Shear modulus and maximum zone-centre phonon frequency without LO shift across crystals of space group Pmmm

For 11 crystals of space group Pmmm I calculated the shear modulus and maximum zone-centre phonon frequency without LO shift with PET-OMAD-S, using UPET, and collected the results below.

```
crystal       shear modulus (GPa)  max. phonon at Γ, no LO shift (cm⁻¹)
Li3Cu3AsN                    15.2                                 884.0
LiYZnP2                      43.7                                 456.6
ZrWSi2                       68.1                                 432.4
ZrTi3Si4                     41.1                                 374.3
V4Si3Ge                      76.2                                 414.6
Ti2SiGe                      37.6                                 361.6
Ta3Al5                       85.6                                 356.9
Ti3TaSi2Ge2                  45.2                                 377.2
Ca6As2Br3Cl3                 25.2                                 233.5
Ti2NbAl12Mo                  81.4                                 358.2
Tl2Pt10AsP                   53.5                                 319.0
```

Maximum zone-centre phonon frequency without LO shift and shear modulus show no clear connection in this set of crystals.